The table below lists the volume per atom and formation energy of 16 crystals that contain nitrogen, all calculated with PBE in GPAW.

```
crystal   structure  volume per atom (Å³)  formation energy (eV/atom)
YSc2N3         Pmmm                 12.57                       -1.78
ZrN       rock salt                 12.04                       -1.76
ZrHfTaN3      P-3m1                 11.50                       -1.44
Hf5SiN8        R-3m                 12.66                       -1.30
AlN       rock salt                  8.48                       -1.18
ZrHfWN3        P3m1                 11.28                       -1.08
NbV2N3        P-6m2                  9.47                       -1.08
TaNb2N3       P-3m1                 10.75                       -0.95
AlBN2          P3m1                  8.38                       -0.89
Hf2WMoN4      P-6m2                 10.94                       -0.77
NbMoN2        P-3m1                 10.41                       -0.73
Ga3AlN4        Amm2                 11.80                       -0.62
InAlN2           Cm                 13.15                       -0.54
Ge2SiN4        Imma                  9.67                       -0.24
AlIn2BN4       P3m1                 12.07                       -0.10
LiAgPbN2      P-4m2                 15.61                        0.65
```

- Judging from these values, formation energy and volume per atom are not related in any evident manner.
- The formation energy spans from -1.78 eV/atom for YSc2N3 up to 0.65 eV/atom for LiAgPbN2.
- Averaged over the 3 crystals that contain zirconium, the formation energy is -1.43 eV/atom. For the remaining crystals the mean is -0.73 eV/atom.